## Point defects in crystals that contain gallium: calculated defect formation energy, outward shift of the neighbours and maximum shift of a host atom

This table summarises the defect formation energy, outward shift of the neighbours and maximum shift of a host atom of 8 point defects in crystals that contain gallium. Each value comes from a PET-OMAD-S calculation run in UPET 0.3.1.

| crystal | crystal structure | defect | defect formation energy (eV) | mean outward shift of neighbours (Å) | max. shift of a host atom (Å) |
|---|---|---|---|---|---|
| Nb6AlGa | Pm-3 | Al vacancy, cell of 31 atoms | 3.3 | -0.01 | 0.02 |
| AlGaSbP | R3m | Al-on-P antisite, cell of 28 atoms | 2.1 | 0.07 | 0.14 |
| Ga3In4AsP6 | Cm | P-on-In antisite (site 3 of 4), cell of 28 atoms | 1.8 | -0.20 | 0.30 |
| GaIn2As3 | Imm2 | As-on-Ga antisite, −1% biaxial strain in the (001) plane, cell of 30 atoms | 1.7 | 0.08 | 0.21 |
| GaBAs2 | R3m | As-on-Ga antisite, cell of 28 atoms | 1.5 | 0.09 | 0.15 |
| GaInBiAs | Pmm2 | Bi vacancy, +2.4% biaxial strain in the (100) plane, cell of 31 atoms | 0.9 | 0.07 | 0.62 |
| Ga2InAu2 | P6_3/mmc | Ga-on-In antisite, cell of 30 atoms | 0.1 | -0.10 | 0.10 |
| Al2GaSb3 | P3m1 | Ga-on-Al antisite (site 2 of 2), cell of 24 atoms | 0.0 | -0.01 | 0.02 |

Of the crystals listed, the As-on-Ga antisite in GaBAs2 has the largest outward shift of the neighbours (0.09 Å) and the P-on-In antisite in Ga3In4AsP6 the smallest (-0.20 Å). The maximum shift of a host atom does not appear to follow the outward shift of the neighbours in any consistent way here.